For 6 films with (010) faces I calculated the electron affinity and minimum direct gap with r2SCAN+D4, running the calculations in VASP. The table lists the results. The geometries were relaxed with PBEsol in a separate step before I ran these calculations.

```
crystal           crystal structure   film  electron affinity (eV)  minimum direct gap (eV)
CdBiBrO2(010)                P2_1/m  8.4 Å                     3.2                     3.34
Ag2Te(010)                   P2_1/c  4.4 Å                     3.9                     0.50
Sr2CN2Cl2(010)                 C2/m  4.2 Å                     1.6                     3.85
BiSb3Te4Se2(010)                 Cm  8.4 Å                     4.1                     0.97
Al2GaInN4(010)                   Cm  8.1 Å                     3.8                     1.84
Zn3Hg2SeS4(010)                Imm2  7.9 Å                     4.2                     1.32
```

I see a tendency for crystals with a larger minimum direct gap to have a smaller electron affinity, with some exceptions. Zn3Hg2SeS4(010) has a larger minimum direct gap than Ag2Te(010) (1.32 eV against 0.50 eV), yet its electron affinity is larger (4.2 eV against 3.9 eV). The minimum direct gap ranges from 0.50 eV for Ag2Te(010) up to 3.85 eV for Sr2CN2Cl2(010).